## Mean nearest-neighbour distance and formation energy for a set of crystals that contain vanadium: calculated values

For 20 crystals that contain vanadium, the mean nearest-neighbour distance and formation energy were calculated with PBE+D3(BJ) using VASP 6.6.1. The results are collected in the following table. The column for mean atomic mass is computed from the formula of each crystal and is independent of the method used.

| crystal | structure | mean nearest-neighbour distance (Å) | mean atomic mass (u) | formation energy (eV/atom) |
|---|---|---|---|---|
| TaV2AsS6 | Cm | 2.266 | 55.01 | −0.80 |
| HfVCl8 | P2 | 2.307 | 51.30 | −1.57 |
| VWMo2S8 | Cm | 2.376 | 56.93 | −0.98 |
| VW3SeS7 | P3m1 | 2.400 | 75.49 | −0.92 |
| NbVS4 | P-6m2 | 2.408 | 45.35 | −1.06 |
| VSeBrCl | Imm2 | 2.426 | 61.32 | −0.77 |
| Ti3VSe3S5 | P3m1 | 2.436 | 49.31 | −1.08 |
| HfTaVS6 | P3m1 | 2.453 | 66.97 | −1.22 |
| VReTe2S2 | Pm | 2.458 | 92.75 | −0.42 |
| VSnSe2S2 | P2/m | 2.475 | 65.29 | −0.54 |
| VReSe4 | P-6m2 | 2.495 | 92.17 | −0.42 |
| VSn2Se5S | Cm | 2.500 | 79.48 | −0.44 |
| VSn4SeS9 | P3m1 | 2.545 | 59.55 | −0.55 |
| VW3Te2Se6 | Pmm2 | 2.545 | 110.96 | −0.45 |
| VInP2Cl2 | P-6m2 | 2.547 | 49.77 | −0.43 |
| LaVSe4 | P2/m | 2.551 | 84.29 | −0.95 |
| HfVPtSe6 | P3m1 | 2.562 | 99.82 | −0.75 |
| VTlP2Br2 | P-6m2 | 2.666 | 79.51 | −0.35 |
| VSbP2I2 | P-6m2 | 2.709 | 81.41 | −0.16 |
| TiVMo2Te8 | Pm | 2.710 | 109.29 | −0.34 |

Crystals with a larger mean nearest-neighbour distance tend to have a higher formation energy as well, although the relation is not strict. One departure from the trend concerns LaVSe4 and VReTe2S2. With a mean nearest-neighbour distance of 2.551 Å, LaVSe4 lies above VReTe2S2 at 2.458 Å, but its formation energy, −0.95 eV/atom, is lower than that of VReTe2S2, −0.42 eV/atom. The largest mean nearest-neighbour distance in the table belongs to TiVMo2Te8 (2.710 Å), the smallest to TaV2AsS6 (2.266 Å). Although the mean nearest-neighbour distance is almost identical for HfTaVS6 (2.453 Å) and VReTe2S2 (2.458 Å), the formation energy is −1.22 eV/atom for the former and −0.42 eV/atom for the latter.